The table below lists the volume per atom, minimum optical phonon frequency and density of 11 crystals of space group I4/mmm. All values were calculated with MACE-MPA-0 using MACE.

```
crystal    volume per atom (Å³)  min. optical phonon at Γ (cm⁻¹)  density (g/cm³)
ZnAl2O4                   11.05                           -406.1             3.94
P2TeO2                    14.65                           -385.5             5.02
MgSc2O4                   11.06                           -190.1             3.82
Zr3Hf2S10                 20.36                            -69.9             5.17
CsLi2CuO2                 14.51                             23.9             4.62
MnCo5Pt2                  12.55                             31.4            12.24
Fe2NiPt5                  14.44                             64.7            16.47
YAg2                      21.80                             95.5             7.74
PtRu2                     14.57                            102.6            15.09
Ti2Cd                     18.32                            106.2             6.29
Ni2Pt                     12.66                            125.0            13.66
```

The highest minimum optical phonon frequency in the table is found for Ni2Pt (125.0 cm⁻¹), and the lowest minimum optical phonon frequency for ZnAl2O4 (-406.1 cm⁻¹). In general, a higher density is accompanied by a higher minimum optical phonon frequency, although the relation is not strict. The tendency does not hold for Fe2NiPt5 and Ti2Cd. Here Fe2NiPt5 has the higher density (16.47 g/cm³, against 6.29 g/cm³ for Ti2Cd), but its minimum optical phonon frequency, 64.7 cm⁻¹, is lower than the 106.2 cm⁻¹ found for Ti2Cd. Averaged over the 4 crystals that contain oxygen, the minimum optical phonon frequency amounts to -239.5 cm⁻¹. For the rest of the table the corresponding mean is 65.1 cm⁻¹.

Imaginary frequencies are given in the table with a negative sign. Their presence shows that the structure, as given, is not stable.